# Results for point defects in crystals that contain platinum: density of states near the Fermi level and substitution energy

Each of the 6 point defects in crystals that contain platinum in the table was calculated with BEEF-vdW in VASP, and the columns give the resulting density of states near the Fermi level and substitution energy.

| crystal | crystal structure | defect | DOS within 0.4 eV of the Fermi level (states/eV per atom) | substitution energy (eV) |
|---|---|---|---|---|
| Al2Pt | antifluorite | Zn-doped, cell of 24 atoms | 0.40 | 0.742 |
| PtSn2 | fluorite | Au-doped, cell of 24 atoms | 0.43 | 1.052 |
| CuPt7 | Fm-3m | Pd-doped, cell of 32 atoms | 1.27 | 0.028 |
| AuPt | R-3m | Ni-doped, cell of 32 atoms | 0.77 | 0.291 |
| Al3Pt2 | P-3m1 | Sn-doped, cell of 45 atoms | 0.20 | 1.382 |
| PtSi | Pnma | Re-doped, cell of 32 atoms | 0.26 | 0.538 |

Where the density of states near the Fermi level is higher, the substitution energy is usually lower. Against this tendency, Au-doped PtSn2 combines a higher density of states near the Fermi level than Re-doped PtSi (0.43 states/eV per atom against 0.26 states/eV per atom) with a substitution energy that is higher (1.052 eV against 0.538 eV). The highest density of states near the Fermi level in the table belongs to Pd-doped CuPt7 (1.27 states/eV per atom), the lowest to Sn-doped Al3Pt2 (0.20 states/eV per atom). All defects are neutral. Their energies are given for atoms exchanged with the pure elements.